### Calculated formation energy, band gap and density for crystals that contain tin

The values in the following table, the formation energy, band gap and density of 11 crystals that contain tin, were obtained from PBE calculations in Quantum ESPRESSO.

| crystal | structure | formation energy (eV/atom) | band gap (eV) | density (g/cm³) |
|---|---|---|---|---|
| Si3Ge2Sn5 | R3m | 0.120 | 0.0 | 4.745 |
| Ge5SnN8 | Pm | 0.071 | 1.3 | 5.246 |
| SiGe4Sn3 | P-43m | 0.059 | 0.0 | 5.035 |
| AlMo6Sn | Pm-3 | -0.080 | 0.0 | 9.326 |
| V12Si2GeSn | Fm-3 | -0.327 | 0.0 | 6.518 |
| SnPb3S4 | P4/mmm | -0.517 | 0.0 | 6.775 |
| Ca3SnSe | Pm-3m | -0.946 | 0.0 | 3.241 |
| Hf2GeSnO8 | Immm | -2.476 | 1.9 | 7.780 |
| BaSrTiSnO6 | F-43m | -2.636 | 2.9 | 6.027 |
| Ca2ZrSnO6 | Amm2 | -2.638 | 2.9 | 4.298 |
| SrZrTiSnO6 | F-43m | -2.730 | 2.3 | 5.503 |

On the whole, the formation energy is lower where the band gap is larger, although the rule is not strict. Ge5SnN8 and SnPb3S4 provide a counterexample. The band gap of Ge5SnN8 is larger (1.3 eV against 0.0 eV), but the formation energy of Ge5SnN8 is higher (0.071 eV/atom against -0.517 eV/atom). Of the crystals in the table, Si3Ge2Sn5 has the highest formation energy, at 0.120 eV/atom, while SrZrTiSnO6 has the lowest, at -2.730 eV/atom.

Band gaps calculated with PBE are usually smaller than measured ones.